For 7 crystals of space group R-3m that contain nitrogen, the basal-plane phonon-limited resistivity at 300 K and c-axis product of resistivity and mean free path were computed with r2SCAN in the unnamed code, and the results appear in the table. The mean atomic mass in the table was not a result of the calculations. It followed directly from the chemical formula.

| crystal | basal-plane phonon-limited resistivity at 300 K (μΩ cm) | mean atomic mass (u) | c-axis product of resistivity and mean free path (×10⁻¹⁶ Ω m²) |
|---|---|---|---|
| Hf3N2 | 37 | 113 | 16.50 |
| Ti2AlN | 22 | 34 | 14.84 |
| LaZrN2 | 20 | 65 | 13.62 |
| LaHfN2 | 19 | 86 | 18.04 |
| LuZrN2 | 14 | 74 | 11.20 |
| YHfN2 | 13 | 74 | 10.81 |
| ScHfN2 | 11 | 63 | 10.26 |

Broadly, the crystals with the larger c-axis products of resistivity and mean free path were also those with the higher basal-plane phonon-limited resistivities at 300 K. The tendency did not hold for LaHfN2 and Ti2AlN. Although LaHfN2 had the larger c-axis product of resistivity and mean free path, 18.04 ×10⁻¹⁶ Ω m² against 14.84 ×10⁻¹⁶ Ω m², its basal-plane phonon-limited resistivity at 300 K was lower (19 μΩ cm against 22 μΩ cm). Where only one element changed, moving down its group, the c-axis product of resistivity and mean free path went up steadily: ScHfN2 10.26 ×10⁻¹⁶ Ω m², YHfN2 10.81 ×10⁻¹⁶ Ω m², LaHfN2 18.04 ×10⁻¹⁶ Ω m².